Table of density of states near the Fermi level and work function: films with (100) faces

Calculated values of density of states near the Fermi level and work function follow for 6 films with (100) faces. Method: PW91. Program: SIESTA. Geometries come from an earlier relaxation with LDA.

\begin{tabular}{lrrrr}
\hline
crystal & crystal structure & film & DOS within 0.2 eV of the Fermi level (states/eV per atom) & work function (eV) \\
\hline
La3Sn7(100) & Cmmm & 6.8 Å & 0.596 & 3.472 \\
NiCu4(100) & C2/m & 10.7 Å & 0.483 & 4.509 \\
TiTaSi4(100) & Pmma & 5.3 Å & 0.406 & 4.413 \\
NiPtSiGe(100) & P2\_1 & 10.8 Å & 0.389 & 4.686 \\
Si2Ge3C(100) & Imm2 & 5.5 Å & 0.381 & 4.839 \\
Zr6CN5(100) & C2/m & 14.5 Å & 0.350 & 2.129 \\
\hline
\end{tabular}

No clear pattern links the work function to the density of states near the Fermi level among these crystals. La3Sn7(100) has the highest density of states near the Fermi level in the table, at 0.596 states/eV per atom, and Zr6CN5(100) the lowest, at 0.350 states/eV per atom.